Density and volume per atom for crystals that contain silver

For this exercise, 11 crystals that contain silver were calculated with PBEsol in VASP 6.6.1, and the table gives their density and volume per atom. The mean atomic mass in the table is simply derived from the formula of each crystal.

```
crystal,mean atomic mass (u),density (g/cm³),volume per atom (Å³)
K2VAgSe4 (Fddd),69,4.142,27.707
CaZnAg (C2/m),71,5.568,21.206
GdAl3Ag (I4mm),69,5.901,19.476
CuAgHgGeSe4 (I-4),95,6.501,24.281
AgSnAs (P4_2/mmc),101,6.552,25.471
Cr3Ag2TeSe4S2 (P3),73,6.690,18.188
AlAg (Pmma),67,6.912,16.198
Ag2BC (P-6m2),60,7.809,12.682
TiInAg2 (Heusler),95,8.975,17.505
Ag6AsP (P4/mmm),94,9.441,16.558
Ta2Ag3 (I4/mmm),137,13.541,16.813
```

Crystals with a larger volume per atom mostly have a lower density. Check Ta2Ag3 and Ag2BC for yourself. Ta2Ag3 has the larger volume per atom (16.813 Å³, against 12.682 Å³ for Ag2BC), yet its density (13.541 g/cm³) is higher than that of Ag2BC (7.809 g/cm³). For Ta2Ag3, the larger volume per atom would by itself lower the density. Its atoms, however, are heavier on average than those of Ag2BC (137 u against 60 u), and this is why Ta2Ag3 ends up the denser of the two.